### Computed density, volume per atom and c-axis Drude plasma energy for crystals that contain rhodium

We calculated the density, volume per atom and c-axis Drude plasma energy of 12 crystals that contain rhodium with r2SCAN, using the unnamed plane-wave code, and list them in the following table.

| crystal | structure | density (g/cm³) | volume per atom (Å³) | c-axis Drude plasma energy (eV) |
|---|---|---|---|---|
| SrRhAs | P6_3/mmc | 6.357 | 23.11 | 1.73 |
| AlRh | P3m1 | 7.512 | 14.36 | 3.83 |
| LaRhSi3 | I4mm | 6.012 | 18.01 | 3.98 |
| NbAlCuRh | P4mm | 8.398 | 14.16 | 4.02 |
| Al2CuRh3 | P4/mmm | 9.052 | 13.03 | 4.31 |
| AlRh2Mo | P4/mmm | 9.854 | 13.85 | 4.97 |
| Pt2RhIr | P3m1 | 19.382 | 14.68 | 5.22 |
| NbRh | NiAs type | 9.146 | 17.78 | 5.65 |
| CuRh2 | I4/mmm | 11.359 | 13.12 | 6.29 |
| RhRu | P3m1 | 12.422 | 13.63 | 6.31 |
| RhRu5 | P-6m2 | 12.438 | 13.53 | 7.37 |
| NbRh | P4/mmm | 10.402 | 15.63 | 7.79 |

The c-axis Drude plasma energy is usually higher where the density is higher. Pt2RhIr runs against this trend: its density is higher than that of NbRh (P4/mmm) (19.382 g/cm³ against 10.402 g/cm³), yet its c-axis Drude plasma energy is lower (5.22 eV against 7.79 eV). Of all entries, NbRh (P4/mmm) has the highest c-axis Drude plasma energy, at 7.79 eV, and SrRhAs the lowest c-axis Drude plasma energy, at 1.73 eV.